This table covers 7 crystals of space group Pnnm. Listed are lattice parameter b, minimum direct gap and lattice parameter c, calculated at the LAK level with VASP. The mean atomic mass needs no calculation. It is fixed by the formula.

| crystal | b (Å) | mean atomic mass (u) | minimum direct gap (eV) | c (Å) |
|---|---|---|---|---|
| RuSb2 | 6.8278 | 114.86 | 0.72 | 3.28 |
| CaCl2 | 6.4802 | 36.99 | 6.16 | 4.14 |
| CdCl2 | 6.4081 | 61.10 | 3.59 | 3.97 |
| RuAs2 | 6.2920 | 83.64 | 1.03 | 3.04 |
| OsAs2 | 6.2633 | 113.36 | 1.23 | 3.08 |
| FeAs2 | 6.0812 | 68.56 | 0.85 | 2.90 |
| RuP2 | 5.9628 | 54.34 | 1.21 | 2.93 |

Lattice parameter c and lattice parameter b tend to rise together: where lattice parameter c is larger, lattice parameter b is usually larger. CaCl2 and RuSb2 do not fit this pattern. Lattice parameter c is larger for CaCl2 (4.14 Å against 3.28 Å), while its lattice parameter b is smaller (6.4802 Å against 6.8278 Å). Values of lattice parameter c range from 2.90 Å for FeAs2 to 4.14 Å for CaCl2. Averaged over the 3 crystals that contain arsenic, lattice parameter c is 3.01 Å. Over the other crystals it is 3.58 Å.